The table lists maximum gap near the Fermi level and change in volume per atom for 9 point defects in crystals that contain carbon, calculated with r2SCAN in the unnamed plane-wave code.

```
crystal  crystal structure                                                               defect  max. gap near the Fermi level (eV)  change in volume (%)
CuCSN                  R3m                                           Sb-doped, cell of 32 atoms                                1.77                  3.76
SiC               wurtzite                                                             6.25% Au                                1.57                  2.88
Si3SnC4               P3m1  B-doped, −1.5% biaxial strain in the (0001) plane, cell of 32 atoms                                1.24                  0.88
CaCO3                 R-3c                                            N-doped, cell of 40 atoms                                3.39                  0.62
Na2CO3                C2/m                                                              12.5% B                                4.48                  0.58
Al2TeC                 R3m                                           Si-doped, cell of 64 atoms                                0.36                 -0.56
GeC               wurtzite                                            P-doped, cell of 48 atoms                                2.66                 -0.62
CsCuC2            P4_2/mmc                                            N-doped, cell of 32 atoms                                1.58                 -1.04
LaCO                  C2/m                                           Gd-doped, cell of 24 atoms                                3.33                 -1.86
```

Of all entries, Sb-doped CuCSN has the largest change in volume per atom, 3.76 %, and Gd-doped LaCO the smallest, -1.86 %. Sorting the entries by maximum gap near the Fermi level does not produce any recognizable order in change in volume per atom.